**Data set: formation energy and volume per atom of crystals that contain barium**

For 19 crystals that contain barium, we report the formation energy and volume per atom as obtained from calculations with PW91, run in SIESTA 5.4.2.

| crystal | formation energy (eV/atom) | volume per atom (Å³) |
|---|---|---|
| Ba2ScTaO6 (Fm-3m) | -3.4665 | 14.21 |
| BaSrTi2O6 (P4mm) | -3.4027 | 12.68 |
| BaSrHfTiO6 (F-43m) | -3.3869 | 13.57 |
| Ba2ZrTiO6 (P4mm) | -3.3647 | 14.29 |
| Ba2SrTi3O9 (P4mm) | -3.3243 | 12.95 |
| BaTiO3 (Amm2) | -3.3130 | 13.37 |
| BaSrTi2O6 (Imm2) | -3.2917 | 12.83 |
| BaZr2PbO6 (Pmm2) | -3.1007 | 15.03 |
| Ba2GePbF12 (C2/m) | -2.9781 | 15.57 |
| BaTi2PbO6 (P4/mmm) | -2.8653 | 12.78 |
| BaMoP2O8 (C2/m) | -2.3567 | 14.51 |
| Ba2SO5 (C2/m) | -2.3037 | 18.29 |
| BaAl2SnO6 (P4/mmm) | -2.3028 | 11.21 |
| Ba2SrSn3O9 (P4/mmm) | -2.2183 | 14.64 |
| BaNaP (P-62m) | -0.9255 | 29.00 |
| BaPd2As2 (P4/mmm) | -0.7860 | 22.60 |
| BaSn2P2 (I4/mmm) | -0.2901 | 28.91 |
| BaSi6 (Cmcm) | -0.1268 | 20.45 |
| BaSrSi12 (Amm2) | -0.1179 | 20.06 |

Of all entries, BaSrSi12 has the highest formation energy, at -0.1179 eV/atom, while Ba2ScTaO6 has the lowest formation energy, at -3.4665 eV/atom. The formation energies and volumes per atom in the table broadly rise together, so that a crystal with a higher formation energy usually also has a larger volume per atom. An example that runs the other way is BaAl2SnO6, whose formation energy of -2.3028 eV/atom is higher than the -3.3647 eV/atom of Ba2ZrTiO6, while its volume per atom, 11.21 Å³, is smaller than the 14.29 Å³ found for Ba2ZrTiO6. In addition, the data set shows BaTi2PbO6 with a higher formation energy than Ba2ScTaO6 (-2.8653 eV/atom and -3.4665 eV/atom, respectively), and BaTi2PbO6 still ends up with a smaller volume per atom, 12.78 Å³ as opposed to 14.21 Å³. The mean formation energy is -2.9767 eV/atom among the 13 crystals that contain oxygen and -0.8707 eV/atom among the rest.